For 11 crystals that contain indium we now have entropy at 298 K and estimated Vickers hardness, calculated at the PBEsol level in VASP. They are all in the table.

| crystal | entropy at 298 K (J/(K·mol of atoms)) | estimated Vickers hardness (GPa) |
|---|---|---|
| GaInN2 (P3m1) | 20.14 | 11 |
| InN (zinc blende) | 22.98 | 8 |
| Ga2InP3 (Imm2) | 28.37 | 7 |
| AlIn2P3 (Imm2) | 28.59 | 5 |
| GaInP2 (R3m) | 29.26 | 6 |
| GaInP2 (P-4m2) | 29.51 | 6 |
| InP (P4_2/mnm) | 32.94 | 3 |
| In4AsP3 (R3m) | 33.80 | 5 |
| In3AsP2 (I-4m2) | 34.59 | 5 |
| InAlSb2 (R3m) | 38.56 | 4 |
| In3Sb2P (Imm2) | 40.61 | 4 |

The entropy at 298 K of In3Sb2P is highest in the table at 40.61 J/(K·mol of atoms), while that of GaInN2 is lowest at 20.14 J/(K·mol of atoms). There is a general tendency for a higher entropy at 298 K to come with a lower estimated Vickers hardness. GaInP2 (P-4m2) and AlIn2P3 don't fit this. The entropy at 298 K of GaInP2 (P-4m2) is higher (29.51 J/(K·mol of atoms) vs. 28.59 J/(K·mol of atoms)), but its estimated Vickers hardness of 6 GPa is higher than the 5 GPa of AlIn2P3. The 4 crystals that contain gallium have a mean entropy at 298 K of 26.82 J/(K·mol of atoms). For the others the mean is 33.15 J/(K·mol of atoms).